## Comparing maximum gap near the Fermi level, change in volume per atom and distance to the site's neighbours in point defects in crystals that contain arsenic

Here we look at 13 point defects in crystals that contain arsenic. For each one, the table gives the maximum gap near the Fermi level, change in volume per atom and distance to the site's neighbours, calculated with PBEsol using the unnamed code.

```
crystal      crystal structure                                                               defect  max. gap near the Fermi level (eV)  change in volume (%)  mean distance to neighbours (Å)
AlIn4As2P3                 R3m                                           Se-doped, cell of 30 atoms                                0.24                   2.0                            2.715
Al2Ga2SbAs3               Amm2                                           Zn-doped, cell of 48 atoms                                0.31                  −0.3                            2.475
Ga3AlAs4                 P-4m2                      8.33% Sn, +1% biaxial strain in the (001) plane                                0.47                   1.5                            2.631
AlGa7As8                    Pm                                           Te-doped, cell of 32 atoms                                0.50                   2.3                            2.689
Ga2AsP                      Cm                   25% Se, −0.75% biaxial strain in the (11-20) plane                                0.53                   1.3                            2.523
Al3Ga2As5                  R3m                                           Si-doped, cell of 30 atoms                                0.56                   0.2                            2.408
AlAs               zinc blende                                           Re-doped, cell of 54 atoms                                0.58                   0.0                            2.396
Ga4As3P                   Amm2  Si-doped, −1.5% biaxial strain in the (001) plane, cell of 32 atoms                                0.60                   0.1                            2.374
MgGeAs2                  I-42d                                           Ta-doped, cell of 32 atoms                                0.61                   0.7                            2.462
Al7GaAs8                 P-4m2                                           Pb-doped, cell of 32 atoms                                0.77                   2.6                            2.751
AlInAsP                   Pmm2                                           Se-doped, cell of 32 atoms                                0.88                   1.3                            2.639
Al2AsP                      Pm                                           Bi-doped, cell of 48 atoms                                0.95                   1.4                            2.633
Al2GaAs2P                   Cm                                           Te-doped, cell of 36 atoms                                1.32                   1.9                            2.675
```

Among these crystals, the change in volume per atom is largest for Pb-doped Al7GaAs8, where it reaches 2.6 %. It is smallest for Zn-doped Al2Ga2SbAs3, at −0.3 %. In this table, a larger change in volume per atom mostly comes with a larger distance to the site's neighbours. We should read this as a tendency, since not every pair of crystals follows it. We can see an exception when we compare Ga3AlAs4 with 8.33% Sn with Se-doped AlInAsP. Ga3AlAs4 with 8.33% Sn has the larger change in volume per atom (1.5 % against 1.3 %), and yet its distance to the site's neighbours of 2.631 Å is smaller than the 2.639 Å of Se-doped AlInAsP. We find another exception in Si-doped Al3Ga2As5 and Zn-doped Al2Ga2SbAs3. Although the change in volume per atom is larger for Si-doped Al3Ga2As5 (0.2 %) than for Zn-doped Al2Ga2SbAs3 (−0.3 %), the distance to the site's neighbours of Si-doped Al3Ga2As5, 2.408 Å, is smaller than that of Zn-doped Al2Ga2SbAs3, which is 2.475 Å.